## Data set: change in volume per atom and distance to the site's neighbours of zinc-doped crystals

This data set lists the change in volume per atom and distance to the site's neighbours of 16 zinc-doped crystals, all calculated with r2SCAN in VASP 6.6.1.

| crystal | crystal structure | defect | change in volume (%) | mean distance to neighbours (Å) |
|---|---|---|---|---|
| BeO | P4_2/mnm | Zn-doped, cell of 32 atoms | 4.148 | 1.897 |
| YGa2N3 | P3m1 | Zn-doped, cell of 24 atoms | 0.511 | 2.076 |
| Al2GaSb3 | P3m1 | Zn-doped, cell of 36 atoms | -0.259 | 2.636 |
| SiC | wurtzite | Zn-doped, cell of 36 atoms | 1.255 | 2.044 |
| InCuO2 | R-3m | Zn-doped, cell of 28 atoms | -2.216 | 2.141 |
| Li3TaO4 | I-43m | Zn-doped, cell of 32 atoms | 0.996 | 2.137 |
| Li2InNi | F-43m | Zn-doped, cell of 32 atoms | -0.366 | 2.610 |
| InAgSe2 | R-3m | Zn-doped, cell of 28 atoms | -1.799 | 2.705 |
| Al3Ni | Pmmm | Zn-doped, cell of 32 atoms | -0.674 | 2.713 |
| Ga2Cu | P4/mmm | Zn-doped, cell of 24 atoms | 1.418 | 2.697 |
| Si3N4 | P6_3/m | Zn-doped, cell of 28 atoms | 2.994 | 1.914 |
| Cr2O3 | R-3c | Zn-doped, cell of 40 atoms | 0.073 | 2.093 |
| SrAuSi3 | I4mm | Zn-doped, cell of 25 atoms | -0.257 | 2.525 |
| HgPt3 | Cu3Au type | Zn-doped, cell of 32 atoms | -1.189 | 2.782 |
| Al3BAs4 | R3m | Zn-doped, cell of 32 atoms | -0.434 | 2.411 |
| AlGaSbAs | Pmm2 | Zn-doped, cell of 32 atoms | -0.299 | 2.543 |

The changes in volume per atom and distances to the site's neighbours in the table broadly move in opposite directions, so that a crystal with a larger change in volume per atom usually has a smaller distance to the site's neighbours. Set against Zn-doped InCuO2, Zn-doped Ga2Cu breaks the pattern: with 1.418 % its change in volume per atom is larger than the -2.216 % of Zn-doped InCuO2, but with 2.697 Å its distance to the site's neighbours is larger than the 2.141 Å of Zn-doped InCuO2.